This table holds the band gap, ionisation energy and electron affinity that I calculated for 10 films that contain gallium. The calculations were done with optB88-vdW in SIESTA. For the structures, I used those obtained earlier by relaxation with PBEsol.

```
crystal            crystal structure                    film  band gap (eV)  ionisation energy (eV)  electron affinity (eV)
AlGaO3(10-11)                    R-3                  12.1 Å            2.7                    7.25                     4.6
Al3GaO6(0001)                      –  9 Å, Ga at the surface            4.1                    6.70                     2.6
AlGa3In2N6(10-10)               P31m                  14.8 Å            1.3                    5.57                     4.2
GaP(11-20)                  wurtzite                  11.5 Å            1.5                    5.46                     4.0
GaIn2P3(11-20)                  P3m1                   4.1 Å            1.8                    5.44                     3.6
AlGa2In2P5(010)                 Imm2                   4.0 Å            1.7                    5.43                     3.7
GaIn4P5(100)                    Imm2                   4.1 Å            1.8                    5.39                     3.6
GaBP2(11-20)                    P3m1                   7.0 Å            1.0                    5.21                     4.2
Ga2InAs3(11-20)                 P3m1                   6.2 Å            0.4                    5.05                     4.7
GaIn2As3(100)                  I-4m2                   8.4 Å            0.9                    4.98                     4.1
```

The highest ionisation energy in the table belongs to AlGaO3(10-11) (7.25 eV), the lowest to GaIn2As3(100) (4.98 eV). Sorting by ionisation energy shows a tendency: the crystals with a higher ionisation energy mostly have a larger band gap.

An exception is AlGa3In2N6(10-10): its ionisation energy (5.57 eV) is higher than that of GaIn4P5(100) (5.39 eV), yet its band gap (1.3 eV) is smaller than that of GaIn4P5(100) (1.8 eV). Averaged over the 4 crystals that contain aluminium, the ionisation energy is 6.24 eV, against 5.25 eV for the remaining ones.